Crystals that contain tin: formation energy and minimum direct gap

Calculated with r2SCAN+D3(BJ) in GPAW, the formation energy and minimum direct gap of 9 crystals that contain tin are listed here. The mean atomic masses are fixed by the formulas and were not calculated.

\begin{tabular}{lrrrr}
\hline
crystal & structure & formation energy (eV/atom) & minimum direct gap (eV) & mean atomic mass (u) \\
\hline
Sn3Se4S2 & P-1 & -0.4958 & 1.306 & 81.8 \\
ZrSn3S8 & Cm & -0.8940 & 1.159 & 58.7 \\
Pt2SnS6 & C2/m & -0.5532 & 1.633 & 77.9 \\
ZrSn2S6 & P-3m1 & -1.0359 & 1.908 & 57.9 \\
Pt2SnSe4S2 & C2 & -0.4886 & 0.956 & 98.8 \\
ZrSn3S8 & C2/m & -0.8944 & 1.342 & 58.7 \\
SnPbBr6 & P312 & -1.0617 & 2.100 & 100.7 \\
SnS2 & Fd-3m & -0.6037 & 1.593 & 60.9 \\
SnSeS & P2\_1/m & -0.5201 & 1.315 & 76.6 \\
\hline
\end{tabular}

Pt2SnSe4S2 has the highest formation energy in the table, -0.4886 eV/atom. The lowest belongs to SnPbBr6, with -1.0617 eV/atom. Formation energy and minimum direct gap tend to move in opposite directions in this table. The tendency fails for Pt2SnS6 and ZrSn3S8 (Cm): formation energy -0.5532 eV/atom against -0.8940 eV/atom, minimum direct gap 1.633 eV against 1.159 eV. The crystal with the higher formation energy, Pt2SnS6, has the larger minimum direct gap. The 3 crystals that contain selenium have a mean formation energy of -0.5015 eV/atom, the others one of -0.8405 eV/atom.